The table below lists defect formation energy and maximum shift of a host atom for 9 rhodium vacancies, calculated with PET-OMat-S in UPET.

```
crystal      crystal structure                                      defect  defect formation energy (eV)  max. shift of a host atom (Å)
Rh6GePb                  P-6m2  Rh vacancy (site 2 of 2), cell of 23 atoms                           0.7                          0.232
Li4RhH4                   I4/m                Rh vacancy, cell of 35 atoms                           1.5                          0.383
RhSi                     P2_13                Rh vacancy, cell of 31 atoms                           0.2                          0.167
RhF3                      R-3c                Rh vacancy, cell of 31 atoms                           3.3                          0.132
Al3Rh               Cu3Au type                Rh vacancy, cell of 31 atoms                           2.5                          0.023
Nb3Rh                    Pm-3n                Rh vacancy, cell of 31 atoms                           4.1                          0.011
RhB                  NiAs type                Rh vacancy, cell of 31 atoms                           1.9                          0.170
Ti2Al2RhRu3              I-4m2                Rh vacancy, cell of 31 atoms                           2.8                          0.069
Fe4Co3Rh                P4/mmm                Rh vacancy, cell of 31 atoms                           1.4                          0.134
```

At the top of the defect formation energy range is the Rh vacancy in Nb3Rh with 4.1 eV. At the bottom is the Rh vacancy in RhSi with 0.2 eV. Crystals with a larger maximum shift of a host atom mostly have a lower defect formation energy.

Compare the Rh vacancy in Li4RhH4 and the Rh vacancy in RhSi: the Rh vacancy in Li4RhH4 has the larger maximum shift of a host atom (0.383 Å, 0.167 Å), yet its defect formation energy of 1.5 eV is higher than that of the Rh vacancy in RhSi, 0.2 eV. The maximum shift of a host atom of the Rh vacancy in RhF3 is 0.132 Å, close to 0.134 Å for the Rh vacancy in Fe4Co3Rh. Their defect formation energy values, 3.3 eV and 1.4 eV, are clearly apart.

The defects carry no charge. Atoms removed or added are exchanged with the pure elements.